**A survey of work function, density of states near the Fermi level and surface energy in films with (11-20) faces**

Listed below are 9 films with (11-20) faces together with their work function, density of states near the Fermi level and surface energy, as calculated with PBEsol in Quantum ESPRESSO 7.5.

```json
[
  {"crystal": "InAg(11-20)", "crystal structure": "WC type", "film": "9.5 Å", "work function (eV)": 4.080, "DOS within 0.2 eV of the Fermi level (states/eV per atom)": 0.344, "surface energy (J/m²)": 0.551},
  {"crystal": "Pt2Te2SeS(11-20)", "crystal structure": "P3m1", "film": "3.9 Å", "work function (eV)": 4.408, "DOS within 0.2 eV of the Fermi level (states/eV per atom)": 0.471, "surface energy (J/m²)": 0.680},
  {"crystal": "Si5GeC2(11-20)", "crystal structure": "R3m", "film": "4.9 Å", "work function (eV)": 4.908, "DOS within 0.2 eV of the Fermi level (states/eV per atom)": 0.279, "surface energy (J/m²)": 1.136},
  {"crystal": "HfTiSi2(11-20)", "crystal structure": "R-3m", "film": "7.6 Å", "work function (eV)": 4.355, "DOS within 0.2 eV of the Fermi level (states/eV per atom)": 0.827, "surface energy (J/m²)": 1.945},
  {"crystal": "TaSi2(11-20)", "crystal structure": "P6_222", "film": "8.7 Å", "work function (eV)": 4.229, "DOS within 0.2 eV of the Fermi level (states/eV per atom)": 0.324, "surface energy (J/m²)": 2.337},
  {"crystal": "V2SiC(11-20)", "crystal structure": "R-3m", "film": "5.7 Å", "work function (eV)": 3.938, "DOS within 0.2 eV of the Fermi level (states/eV per atom)": 0.834, "surface energy (J/m²)": 2.659},
  {"crystal": "ZrTi2CN2(11-20)", "crystal structure": "P3m1", "film": "6.2 Å", "work function (eV)": 3.382, "DOS within 0.2 eV of the Fermi level (states/eV per atom)": 0.464, "surface energy (J/m²)": 3.048},
  {"crystal": "Hf2CN(11-20)", "crystal structure": "R-3m", "film": "8.1 Å", "work function (eV)": 3.307, "DOS within 0.2 eV of the Fermi level (states/eV per atom)": 0.344, "surface energy (J/m²)": 3.450},
  {"crystal": "HfTiCN(11-20)", "crystal structure": "R-3m", "film": "4.7 Å", "work function (eV)": 3.598, "DOS within 0.2 eV of the Fermi level (states/eV per atom)": 0.490, "surface energy (J/m²)": 3.555}
]
```

The work function spans a range from 3.307 eV for Hf2CN(11-20) to 4.908 eV for Si5GeC2(11-20). On the whole, the surface energy is lower in crystals whose work function is larger, although not in every case. The tendency breaks down for Si5GeC2(11-20) and InAg(11-20): Si5GeC2(11-20) has the larger work function of the two (4.908 eV against 4.080 eV), yet its surface energy (1.136 J/m²) is higher than that of InAg(11-20) (0.551 J/m²). The 3 crystals that contain nitrogen have a mean work function of 3.429 eV, the others one of 4.320 eV.